For 13 crystals of four elements, the minimum optical phonon frequency and shear modulus were calculated with MACE-MPA-0, using MACE, and are collected in the following table.

```
crystal,structure,min. optical phonon at Γ (cm⁻¹),shear modulus (GPa)
Mg2ScCuS4,I-42m,81,16.6
TaBiSe2O2,Cmmm,-49,19.2
ZrSn3Se2S6,Cm,49,20.0
CsYNi4As4,C2/m,34,21.9
NaLa3Au2O6,C2/m,-56,26.8
Sc2BiIO4,P4/mmm,-26,28.5
K3TaNb2O9,Cm,72,37.2
ZnCuRh4O8,F-43m,113,40.8
TiAlCuRh,P4mm,111,45.1
PdPtIr2Si4,Pm,62,83.9
SrCaTi2O6,Fm-3m,-162,105.7
Sc3Al2InN6,C2/m,-219,128.1
TiTaCN,P4/mmm,142,177.5
```

The minimum optical phonon frequency is highest for TiTaCN (142 cm⁻¹) and lowest for Sc3Al2InN6 (-219 cm⁻¹). In this table, the shear modulus does not follow the minimum optical phonon frequency in any clear way. A mean minimum optical phonon frequency of 102 cm⁻¹ is found for the 3 crystals that contain copper, compared with -15 cm⁻¹ for the rest.

A remark on the phonon table: imaginary frequencies are shown as negative numbers. Such a frequency is taken to mean that the structure is not stable as it stands.